Calculated mean nearest-neighbour distances of crystals of space group Cmce

Using SIESTA 5.4.2 at the LDA level, we obtained the mean nearest-neighbour distances of 12 crystals of space group Cmce, as listed below. The mean atomic mass is not a calculated quantity but follows directly from the chemical formula.

| crystal | mean atomic mass (u) | mean nearest-neighbour distance (Å) |
|---|---|---|
| Sb | 121.76 | 2.89 |
| PtGe2 | 113.45 | 2.57 |
| PdGe2 | 83.89 | 2.57 |
| RuGe2 | 82.11 | 2.51 |
| As | 74.92 | 2.50 |
| Ga | 69.72 | 2.46 |
| CoGe2 | 68.06 | 2.43 |
| NiGe2 | 67.98 | 2.47 |
| Ca2IrO4 | 48.05 | 2.05 |
| Ca2TaO4 | 46.44 | 2.06 |
| P | 30.97 | 2.25 |
| Li3InO2 | 27.94 | 1.96 |

- There is a clear tendency for the mean atomic mass to be higher in crystals whose mean nearest-neighbour distance is larger.
- Exceptions do occur. P has a larger mean nearest-neighbour distance than Ca2IrO4 (2.25 Å against 2.05 Å), yet its mean atomic mass is lower (30.97 u against 48.05 u).
- Among the crystals listed, the largest mean nearest-neighbour distance is found for Sb, at 2.89 Å, while Li3InO2 has the smallest, at 1.96 Å.